## Change in volume per atom and distance to the site's neighbours for a set of point defects in crystals that contain silicon

For each of 16 point defects in crystals that contain silicon, the table gives change in volume per atom and distance to the site's neighbours. Values are results of PBE calculations carried out with Quantum ESPRESSO.

```
crystal,crystal structure,defect,change in volume (%),mean distance to neighbours (Å)
Pt4Si3Ge,Pm,"16.7% Bi, −3% biaxial strain in the (001) plane",14.097,3.0182
SiSn2Pb,Pmm2,25% In,-0.419,2.9104
Mg4SiGe,R-3m,"25% Li, +1.6% biaxial strain in the (0001) plane",-1.002,2.7853
AlMo6Si,Pm-3,"As-doped, cell of 32 atoms",0.369,2.7799
Ni5Pt2IrSi4,P3m1,20% Ag,4.014,2.7487
ZrTiSi2,Pmn2_1,"25% Hf, −3% biaxial strain in the (001) plane",-0.228,2.7379
RuSi,P2_13,25% Fe,-3.823,2.6622
SiGeSn2,Pmm2,"25% As, +0.5% biaxial strain in the (001) plane",-1.899,2.6449
TiPtSi2,Pmn2_1,25% Ge,2.067,2.6370
TiNiPt2Si4,Pm,25% Al,1.419,2.5956
NiSi2,fluorite,"Ge-doped, cell of 24 atoms",1.162,2.4096
MoSi2C3,P3m1,"P-doped, cell of 48 atoms",1.762,2.3570
Si7GeC6,Imm2,14.3% In,7.357,2.2391
Si11Ge,P-4m2,9.09% B,-7.148,2.1293
MgSiO3,Imm2,"Ge-doped, cell of 30 atoms",2.325,1.9005
Si3C,C2/m,25% B,0.607,1.6793
```

The distance to the site's neighbours and the change in volume per atom show no consistent trend with respect to each other here.